# Computed formation energy, volume per atom and density of selected crystals that contain copper

The following table gives calculated formation energy, volume per atom and density for 14 crystals that contain copper. The calculations used PET-MAD-S 1.6 and were carried out with UPET. Mean atomic masses are included for reference. They follow from the formula of each crystal.

\begin{tabular}{lrrrrr}
\hline
crystal & structure & mean atomic mass (u) & formation energy (eV/atom) & volume per atom (Å³) & density (g/cm³) \\
\hline
ZnCuPt2 & Heusler & 129.8 & -0.4170 & 13.8 & 15.6 \\
InCuAu & half-Heusler & 125.1 & 0.0080 & 20.2 & 10.3 \\
Cu9Au2Pt & P-3m1 & 96.7 & -0.0773 & 12.9 & 12.5 \\
TlCuSeS & P-4 & 94.7 & -0.3290 & 23.8 & 6.6 \\
Cu3Ag3Sn2 & Pm & 94.0 & 0.0941 & 16.5 & 9.5 \\
Na3CuI4 & P-43m & 80.0 & -1.2021 & 38.7 & 3.4 \\
In2Cu2Se3S & C2 & 78.2 & -0.5791 & 23.7 & 5.5 \\
CaCuSb & P6\_3/mmc & 75.1 & -0.7909 & 23.4 & 5.3 \\
AlCu2Ru & P-3m1 & 63.8 & 0.0996 & 12.9 & 8.2 \\
YCuS2 & Pnma & 54.1 & -1.5697 & 20.3 & 4.4 \\
CdCu3S4 & P3m1 & 53.9 & -0.3608 & 19.0 & 4.7 \\
AlGaCu & Fmmm & 53.4 & -0.0762 & 14.7 & 6.0 \\
Al4CuMo & I4/mmm & 44.6 & -0.1418 & 17.5 & 4.2 \\
CuP2 & P2\_1/c & 41.8 & -0.1586 & 16.0 & 4.4 \\
\hline
\end{tabular}

Of the crystals listed, ZnCuPt2 has the highest density (15.6 g/cm³) and Na3CuI4 the lowest (3.4 g/cm³). A higher mean atomic mass goes, for most of the crystals, with a higher density. Na3CuI4 and AlGaCu run against the tendency: with a mean atomic mass of 80.0 u against 53.4 u, Na3CuI4 has the higher mean atomic mass, whereas its density, 3.4 g/cm³ against 6.0 g/cm³, is lower. Density is the mean atomic mass divided by the volume per atom. For Na3CuI4 the volume per atom is 38.7 Å³ and for AlGaCu it is 14.7 Å³, and this larger volume makes Na3CuI4 less dense than AlGaCu despite its heavier atoms.